Calculated band gaps of crystals of two elements

For 12 crystals of two elements, the band gaps were calculated in the unnamed plane-wave code at the HSEsol level and are listed in the table. The crystal structures were relaxed beforehand with PBE. The mean atomic mass is not a calculated result. It follows from the formula.

| crystal | band gap (eV) | mean atomic mass (u) |
|---|---|---|
| FeO (rock salt) | 0.00 | 36 |
| CO2 (C222_1) | 9.04 | 15 |
| Ag2O (Pn-3m) | 1.04 | 77 |
| SiC (wurtzite) | 3.10 | 20 |
| HfN (rock salt) | 0.00 | 96 |
| BN (zinc blende) | 5.70 | 12 |
| SiGe3 (P2/m) | 0.43 | 61 |
| GaN (zinc blende) | 2.70 | 42 |
| SiGe3 (R-3m) | 0.82 | 61 |
| RbAu (CsCl type) | 0.45 | 141 |
| Ga2O3 (C2/m) | 3.69 | 37 |
| TiO2 (Pnma) | 4.49 | 27 |

The band gap mostly runs against the mean atomic mass. A crystal whose mean atomic mass is higher usually has a smaller band gap. Compare Ag2O and FeO: the mean atomic mass of Ag2O is higher (77 u against 36 u), while its band gap of 1.04 eV is larger than the 0.00 eV of FeO.